Below are the band gaps for 16 crystals that contain oxygen, calculated with HLE17 as implemented in VASP 6.6.1. Before these calculations, all structures had been relaxed with r2SCAN. Unlike the other columns, the mean atomic mass is simply worked out from the formula.

```
crystal           structure  band gap (eV)  mean atomic mass (u)
CsTaO3     cubic perovskite           2.03                    72
HfO2                 P2_1/c           4.32                    70
Ba2HfTiO6             Fm-3m           2.55                    60
Ta2CuO6            P4_2/mnm           0.19                    58
Ba2ZrGeO6             Fm-3m           3.92                    53
HfTiO4               Pmc2_1           2.67                    48
Ba3P2O8                R-3m           6.28                    46
Ba2SrCaO8              Immm           3.78                    44
MoO2                 rutile           0.00                    43
BaCaO4                 Cmmm           3.53                    40
ZrTiO4               Pmc2_1           2.68                    34
CaNbVO6                 P-1           2.62                    31
TiGeO4               Pmc2_1           2.67                    31
TiV3O8                 C222           0.00                    27
TiO2               I4_1/amd           2.17                    27
TiO2                   C2/m           2.75                    27
```

The band gap does not follow the mean atomic mass in any clear way in this set. Averaged over the 5 entries that contain barium, the band gap is 4.01 eV, while the remaining crystals average 2.01 eV.